### Calculated minimum direct gaps of crystals of three elements

The minimum direct gaps of 15 crystals of three elements are given below. These values come from calculations with LDA in GPAW. The crystal structures were relaxed beforehand with PBEsol. The mean atomic masses require no calculation. They are taken from the formulas.

```
crystal	structure	minimum direct gap (eV)	mean atomic mass (u)
CdPbSe2	Pmn2_1	0.911	119
Cd3Te2Se	I-4m2	0.332	112
RhAsTe	P2_13	0.862	102
ZrHfSe4	Pc	0.650	98
KMnSb	P4/nmm	0.518	72
Hf3SnO8	P3m1	3.768	65
NbBiO4	Cmmm	1.298	61
Al2GaAs3	P3m1	0.940	58
NaMgSb	P4/nmm	1.027	56
ZrCdO3	R3c	2.523	50
GaInO3	Cm	1.225	47
Zr3GeO8	P-4m2	0.988	40
SrTiO3	cubic perovskite	2.158	37
SiGeO4	Imm2	4.057	27
TiSi5N8	I-4	2.666	21
```

The mean atomic mass and the minimum direct gap are roughly opposed here. A higher mean atomic mass generally comes with a smaller minimum direct gap. An example against the trend is Hf3SnO8 compared with Zr3GeO8. With 65 u against 40 u, Hf3SnO8 has the higher mean atomic mass. Its minimum direct gap, however, is larger: 3.768 eV against 0.988 eV.